### Results for crystals that contain tungsten: longitudinal speed of sound and elastic constant C11

For 16 crystals that contain tungsten, the longitudinal speed of sound and elastic constant C11 were calculated with PBEsol using GPAW 26.7.0. The results are tabulated below. The column for mean atomic mass came from the chemical formula alone, not from any calculation.

\begin{tabular}{lrrr}
\hline
crystal & longitudinal speed of sound (km/s) & C11 (GPa) & mean atomic mass (u) \\
\hline
W2MoC3 (P-6m2) & 7.548 & 701.2 & 83.28 \\
WN (WC type) & 6.331 & 692.9 & 98.92 \\
WO3 (ReO3 type) & 7.739 & 631.3 & 57.96 \\
AlCo2W (P4/mmm) & 6.231 & 462.1 & 82.17 \\
TiIrWMo (F-43m) & 5.529 & 438.5 & 129.97 \\
Ta2RuW (P4/mmm) & 4.975 & 429.4 & 161.70 \\
NbW (CsCl type) & 5.121 & 400.9 & 138.37 \\
WSiGe (I4mm) & 6.260 & 385.6 & 94.85 \\
Ba2WMoO6 (Fm-3m) & 6.213 & 347.9 & 65.04 \\
TaWSi2Ge2 (P4/mmm) & 6.140 & 326.2 & 94.37 \\
TaFe2W (Heusler) & 4.884 & 321.7 & 119.12 \\
TiWGe (P-62m) & 5.254 & 312.6 & 101.45 \\
WGe (WC type) & 5.123 & 286.6 & 128.24 \\
Zn3W (Cu3Au type) & 5.018 & 253.3 & 95.00 \\
WS3 (ReO3 type) & 5.914 & 238.6 & 70.00 \\
WPb2 (P6\_222) & 3.273 & 150.4 & 199.41 \\
\hline
\end{tabular}

A higher longitudinal speed of sound tended to go with a higher elastic constant C11 in this table. One case ran the other way: WS3, with the higher longitudinal speed of sound (5.914 km/s against 4.975 km/s for Ta2RuW), had an elastic constant C11 of 238.6 GPa, lower than the 429.4 GPa of Ta2RuW.

Another exception was found for WSiGe and TiIrWMo. WSiGe showed a higher longitudinal speed of sound than TiIrWMo, 6.260 km/s against 5.529 km/s, while its elastic constant C11 was lower, 385.6 GPa against 438.5 GPa. Similar longitudinal speed of sound did not mean similar elastic constant C11 here. For WN and Ba2WMoO6 the longitudinal speed of sound was 6.331 km/s and 6.213 km/s, while the elastic constant C11 was 692.9 GPa and 347.9 GPa. The highest elastic constant C11 in the table was found for W2MoC3, at 701.2 GPa. The lowest elastic constant C11 was that of WPb2, at 150.4 GPa.

Not all of these crystals have necessarily been made. Some exist only on paper, and the calculations did not decide the question.